## Mean nearest-neighbour distance, density and minimum direct gap for crystals that contain nitrogen

Listed below are 8 crystals that contain nitrogen with their mean nearest-neighbour distance, density and minimum direct gap. All values were calculated with LAK, using VASP 6.6.1.

| crystal | mean nearest-neighbour distance (Å) | density (g/cm³) | minimum direct gap (eV) |
|---|---|---|---|
| Ca3SbN (Pm-3m) | 2.6441 | 3.6 | 0.692 |
| NbN (I4_1md) | 2.2571 | 7.8 | 0.881 |
| InBN2 (P-4m2) | 1.8011 | 6.2 | 1.265 |
| Si3N4 (P6_3/m) | 1.7332 | 3.2 | 5.587 |
| PtN2 (Pa-3) | 1.6484 | 12.8 | 1.735 |
| ScAlN2 (P-6m2) | 2.0519 | 3.5 | 2.479 |
| GaN (NiAs type) | 2.1403 | 7.1 | 2.370 |
| Sc2GaN3 (C2/m) | 2.1935 | 5.1 | 1.675 |

Si3N4 has the largest minimum direct gap in the table, at 5.587 eV, and Ca3SbN the smallest, at 0.692 eV. A larger mean nearest-neighbour distance tends to go with a smaller minimum direct gap, though not in every case. ScAlN2 and PtN2 are an exception. The mean nearest-neighbour distance of ScAlN2, 2.0519 Å, exceeds that of PtN2, 1.6484 Å, yet the minimum direct gap of ScAlN2 is larger: 2.479 eV against 1.735 eV.